**Calculated density of states near the Fermi level and maximum atomic spin moment for sheets that contain oxygen**

Listed here are the density of states near the Fermi level and maximum atomic spin moment of 8 sheets that contain oxygen. All values were obtained from rev-vdW-DF2 calculations run in VASP 6.6.1.

```
crystal                     form  DOS within 0.2 eV of the Fermi level (states/eV per atom)  max. spin moment of an atom (μB)
CuSn3O4             single layer                                                        0.2                             0.276
MnOF                    2 layers                                                        0.2                             3.711
NbFeSe2O2               2 layers                                                        0.6                             2.642
CoO2                single layer                                                        0.8                             0.754
VClO                single layer                                                        0.8                             1.871
CoH2O2                  4 layers                                                        0.9                             2.611
NiSO       turned 180°, O over S                                                        0.9                             0.640
FeClO               single layer                                                        1.0                             3.361
```

In terms of maximum atomic spin moment, MnOF comes out on top with 3.711 μB, and CuSn3O4 at the bottom with 0.276 μB. Within this table, density of states near the Fermi level cannot be predicted from maximum atomic spin moment in any evident way.